Table of density of states near the Fermi level and Fermi velocity for crystals with the rock-salt structure

The table below gives the density of states near the Fermi level and Fermi velocity of 8 crystals with the rock-salt structure, calculated with rev-vdW-DF2 in Quantum ESPRESSO.

| crystal | DOS within 0.2 eV of the Fermi level (states/eV per atom) | mean Fermi velocity (×10⁵ m/s) |
|---|---|---|
| GaSb | 0.59 | 11.394 |
| InTe | 0.49 | 9.508 |
| TiN | 0.42 | 7.091 |
| SnC | 0.44 | 6.938 |
| HgI | 0.63 | 6.502 |
| HgF | 0.46 | 5.546 |
| CdTe | 0.44 | 5.522 |
| CuO | 0.73 | 4.646 |

If we sort the table by Fermi velocity, GaSb comes out on top with 11.394 ×10⁵ m/s and CuO at the bottom with 4.646 ×10⁵ m/s. For this set of crystals, density of states near the Fermi level and Fermi velocity appear to be unrelated.